### Maximum atomic spin moment and gap between filled and empty levels for a set of point defects in crystals that contain lead

The table lists 9 point defects in crystals that contain lead together with their maximum atomic spin moment and gap between filled and empty levels, calculated with LDA in CP2K. All calculations use structures relaxed beforehand with r2SCAN.

| crystal | crystal structure | defect | max. spin moment of an atom (μB) | gap between filled and empty levels (eV) |
|---|---|---|---|---|
| Ti2SnPb3O9 | P4mm | Ti vacancy (site 2 of 2), cell of 29 atoms | 0.0 | 0.000 |
| PbTiO3 | P4mm | C-doped, cell of 30 atoms | 1.2 | 0.177 |
| PbF2 | Pnma | F vacancy (3-fold site), cell of 23 atoms | 0.5 | 0.039 |
| Si3Ge6SnPb2 | P31m | Pb vacancy, cell of 35 atoms | 0.0 | 0.000 |
| PbClF | P4/nmm | Se-doped, cell of 24 atoms | 0.8 | 0.128 |
| PbO2 | Pbcn | Ga-doped, cell of 24 atoms | 0.5 | 0.000 |
| Pb5Se2S3 | R-3m | Pb vacancy (site 2 of 3), cell of 29 atoms | 0.0 | 0.000 |
| Pb2SO5 | C2/m | 12.5% In | 0.7 | 0.440 |
| PbSb2S3O3 | Cm | Sn-doped, cell of 27 atoms | 0.4 | 0.171 |

Crystals with a larger gap between filled and empty levels tend to have a larger maximum atomic spin moment as well. The tendency does not hold for Sn-doped PbSb2S3O3 and the F vacancy in PbF2. With a gap between filled and empty levels of 0.171 eV, Sn-doped PbSb2S3O3 exceeds the F vacancy in PbF2 (0.039 eV), but the maximum atomic spin moment of Sn-doped PbSb2S3O3, 0.4 μB, is smaller than that of the F vacancy in PbF2, 0.5 μB. A mean gap between filled and empty levels of 0.204 eV is found for the 3 crystals that contain sulfur, and one of 0.057 eV for the rest.